**Tellurium vacancies in crystals that contain selenium compared by outward shift of the neighbours, maximum shift of a host atom and defect formation energy**

With MACE-MPA-0+D3(BJ) in MACE 0.3.16, we calculate the outward shift of the neighbours, maximum shift of a host atom and defect formation energy of 12 tellurium vacancies in crystals that contain selenium and list them below.

```
crystal       crystal structure                                                       defect  mean outward shift of neighbours (Å)  max. shift of a host atom (Å)  defect formation energy (eV)
Ga8Te2Se3S3                  P1                   Te vacancy (site 2 of 2), cell of 31 atoms                                 -0.49                          0.549                          1.53
Ga2TeSe                    P3m1                   Te vacancy (site 2 of 2), cell of 31 atoms                                 -0.46                          0.478                          2.19
GaIn3Te2Se2                P3m1                   Te vacancy (site 1 of 2), cell of 31 atoms                                 -0.44                          0.468                          1.57
Ga2In2TeSe3                P3m1                                 Te vacancy, cell of 31 atoms                                 -0.43                          0.460                          1.24
BiSbTeSe2                   R3m                                 Te vacancy, cell of 34 atoms                                 -0.10                          0.255                          1.58
BiSbTe2Se                     –  Te vacancy (next to 2 Bi and 1 Sb), sheet, cell of 19 atoms                                 -0.07                          0.222                          1.23
WMo3Te2Se3S3                 Pm          Te vacancy (next to 1 Mo and 2 W), cell of 23 atoms                                 -0.13                          0.188                          2.09
Sb4Te5Se                      –            Te vacancy (site 2 of 3), sheet, cell of 19 atoms                                 -0.07                          0.163                          0.98
W2TeSeS2                   P3m1                                 Te vacancy, cell of 23 atoms                                 -0.11                          0.136                          1.16
ZrHf3Te3Se5                  Pm                   Te vacancy (site 2 of 3), cell of 23 atoms                                  0.10                          0.126                          2.61
Mo4Te2Se3S3                  Pm                   Te vacancy (site 1 of 2), cell of 23 atoms                                 -0.03                          0.052                          1.73
Mo2TeSeS2                  P3m1                                 Te vacancy, cell of 23 atoms                                 -0.03                          0.036                          1.51
```

The Te vacancy in ZrHf3Te3Se5 has the highest defect formation energy in the table, 2.61 eV, and the Te vacancy in Sb4Te5Se has the lowest defect formation energy, 0.98 eV. Across the table, the maximum shift of a host atom and the defect formation energy vary without a clear pattern between them. Splitting the table, we find a mean defect formation energy of 1.26 eV among the 3 crystals that contain antimony and 1.74 eV among the remaining ones.